## Mercury-doped crystals: maximum atomic spin moment and distance to the site's neighbours

The table below lists the maximum atomic spin moment and distance to the site's neighbours of 12 mercury-doped crystals, calculated with PBE in VASP.

| crystal | crystal structure | defect | max. spin moment of an atom (μB) | mean distance to neighbours (Å) |
|---|---|---|---|---|
| InFe2Co4Sb | R-3m | Hg-doped, cell of 32 atoms | 2.939 | 2.7760 |
| LiVNiO4 | Cmcm | Hg-doped, cell of 28 atoms | 1.465 | 2.2885 |
| LiTaO3 | R3c | Hg-doped, cell of 40 atoms | 0.400 | 2.5896 |
| NaNO3 | R-3c | Hg-doped, cell of 40 atoms | 0.392 | 2.6607 |
| Na3BN2 | P2_1/c | Hg-doped, cell of 24 atoms | 0.323 | 2.0046 |
| Al2InN3 | Cmc2_1 | Hg-doped, cell of 36 atoms | 0.289 | 2.3233 |
| La2AlGaO6 | R-3 | Hg-doped, cell of 40 atoms | 0.171 | 2.2379 |
| Al3InO6 | R3 | Hg-doped, cell of 40 atoms | 0.146 | 2.2789 |
| In2O3 | R-3c | Hg-doped, cell of 30 atoms | 0.130 | 2.3482 |
| ScAlGa2O6 | R3 | Hg-doped, cell of 40 atoms | 0.123 | 2.2979 |
| Y2O3 | R-3c | Hg-doped, cell of 30 atoms | 0.116 | 2.4094 |
| GaInCu2O4 | P-3m1 | Hg-doped, cell of 32 atoms | 0.087 | 2.3371 |

Of all crystals listed, Hg-doped InFe2Co4Sb shows the largest distance to the site's neighbours (2.7760 Å). At the other end of the range stands Hg-doped Na3BN2, with 2.0046 Å. For the crystals considered here, the maximum atomic spin moment and the distance to the site's neighbours vary largely independently of each other.